# Calculated maximum shift of a host atom and defect formation energy of point defects in crystals that contain hafnium

Using UPET at the PET-OMat-S level, we obtained the maximum shift of a host atom and defect formation energy of 12 point defects in crystals that contain hafnium, as listed below.

```
crystal	crystal structure	defect	max. shift of a host atom (Å)	defect formation energy (eV)
ZrHf3N4	Imm2	C interstitial, cell of 41 atoms	1.483	4.21
HfAlNi	P-62m	Hf vacancy, cell of 26 atoms	0.403	3.01
HfSiO4	I4_1/a	Hf-on-Si antisite, cell of 24 atoms	0.268	-1.14
Hf3Sn3N8	R-3m	N vacancy (next to 3 Hf and 1 Sn), cell of 27 atoms	0.204	2.18
Hf2CN	R-3m	N interstitial, cell of 29 atoms	0.175	2.65
HfMoN2	P-6m2	Mo-on-Hf antisite, cell of 32 atoms	0.167	2.77
HfN	I4/mmm	H interstitial, −1% biaxial strain in the (001) plane, cell of 33 atoms	0.138	1.51
HfTiO4	P-42_1m	Li interstitial, cell of 25 atoms	0.130	-1.39
Hf5CN4	I4/m	Hf vacancy (next to 2 C and 4 N), cell of 29 atoms	0.117	3.24
Hf2Cu	I4/mmm	Hf-on-Cu antisite, −1% biaxial strain in the (001) plane, cell of 27 atoms	0.041	2.38
Zr3HfN4	R-3m	Zr-on-Hf antisite, cell of 32 atoms	0.039	0.02
HfTiN	Cmmm	N vacancy (next to 4 Hf and 2 Ti), cell of 23 atoms	0.035	4.27
```

Within this set, the defect formation energy shows no evident dependence on the maximum shift of a host atom. Among the crystals listed, the largest maximum shift of a host atom is found for the C interstitial in ZrHf3N4, at 1.483 Å, while the N vacancy in HfTiN has the smallest, at 0.035 Å. All defects considered are neutral. Their energies are given for atoms exchanged with the pure elements.